# Calculated band gap on the k-point mesh, volume per atom, formation energy and maximum atomic spin moment of crystals that contain oxygen

The table lists the band gap on the k-point mesh, volume per atom, formation energy and maximum atomic spin moment of 11 crystals that contain oxygen, calculated with PBE+U in VASP 6.6.1. A gap below 0.1 eV counts as zero.

```
crystal,gap on the k-point mesh (eV),volume per atom (Å³),formation energy (eV/atom),max. spin moment of an atom (μB)
Gd2MgTiO6 (P2_1/c),3.24,11.86,-3.65,6.84
Rb2K2Co3O5 (P-1),1.47,17.34,-1.35,2.61
Eu3Ta2CoO9 (P-3m1),1.17,13.25,-3.16,6.73
Fe2S2O9 (Fdd2),0.93,17.13,-1.09,3.54
CsYCrO4 (Pbcm),0.86,15.57,-2.66,2.11
MnPdBi2O6 (C2/c),0.84,13.34,-1.50,4.42
ScV2SbO6 (R3),0.79,11.90,-2.54,2.62
VCuP2O8 (P2_1/m),0.63,12.23,-2.33,1.10
NaFe2AgO3 (P2_12_12_1),0.22,13.66,-1.20,3.68
Mn6GaO8 (R-3m),0.00,14.65,-1.74,4.54
La3Co2O7 (Cmcm),0.00,13.08,-2.90,2.37
```

A higher formation energy mostly goes with a larger volume per atom. A counterexample is MnPdBi2O6, whose formation energy of -1.50 eV/atom is higher than the -2.66 eV/atom of CsYCrO4, while its volume per atom, 13.34 Å³, is smaller than the 15.57 Å³ found for CsYCrO4. The volume per atom ranges from 11.86 Å³ for Gd2MgTiO6 to 17.34 Å³ for Rb2K2Co3O5.